# Band gaps of crystals of space group C2/m

I calculated the band gaps of 9 crystals of space group C2/m with r2SCAN+rVV10, running VASP, and set out the values in the table below. The geometries come from an earlier relaxation with PBE. Unlike the other columns, the mean atomic mass requires no calculation of the kind described here, since it is fixed by the formula.

```
crystal     mean atomic mass (u)  band gap (eV)
LiPbIO                      89.3            2.8
HfSnO4                      60.2            3.1
Ti3Al8                      32.7            0.0
ScInN2                      46.9            1.9
CsRbLi4Br6                  60.5            4.8
Ca2TiTeO6                   35.2            1.2
TaAs2                      110.3            0.0
Ga2O3                       37.5            2.6
CsRbLi4Cl6                  38.2            5.8
```

The mean band gap is 4.5 eV for the 3 crystals that contain lithium and 1.5 eV for all the others. I can see no clear relation between band gap and mean atomic mass in this table.